### Mean nearest-neighbour distance, surface energy and electron affinity of films with (010) faces

For 15 films with (010) faces, we calculated the mean nearest-neighbour distance, surface energy and electron affinity with PBEsol in VASP, and the results are collected in the table below.

```
crystal,crystal structure,film,mean nearest-neighbour distance (Å),surface energy (J/m²),electron affinity (eV)
Sc3AlN4(010),P2_1/m,4.6 Å,1.9684,2.92,2.5
CoAs2(010),P2_1/c,11.6 Å,2.2749,1.48,4.9
GaIn4As4P(010),Imm2,6.3 Å,2.5628,0.63,4.7
Sc3InN4(010),C2/m,8.0 Å,2.1417,2.60,3.4
AlInP2(010),Pmc2_1,20.8 Å,2.4099,0.67,4.0
Na2CdSnSe4(010),C2/m,4.0 Å,2.6481,0.20,3.5
ZrHfO4(010),Pc,15.1 Å,2.0583,1.90,3.6
ZnGeN2(010),Pna2_1,16.0 Å,1.8776,1.80,4.4
CaMgC2N4(010),C2/m,6.9 Å,1.4811,0.58,1.7
MgZn3O4(010),Amm2,7.8 Å,1.8878,2.80,5.9
Bi3SbTe5Se(010),Cm,4.3 Å,2.7774,0.29,3.6
ZnAsS(010),Pnma,7.4 Å,2.3133,0.42,4.3
Al3SbPN(010),Cm,5.4 Å,2.0861,0.80,4.7
Hg4TeSeS2(010),Cm,6.5 Å,2.5502,0.20,4.5
Ga2AsN(010),Cm,5.3 Å,2.0238,0.86,4.2
```

There is a clear tendency for the surface energy to be lower in crystals whose mean nearest-neighbour distance is larger. One departure from this trend involves Sc3InN4(010) and CaMgC2N4(010): although the mean nearest-neighbour distance of Sc3InN4(010) is larger (2.1417 Å versus 1.4811 Å), its surface energy, 2.60 J/m², is higher than that of CaMgC2N4(010), 0.58 J/m².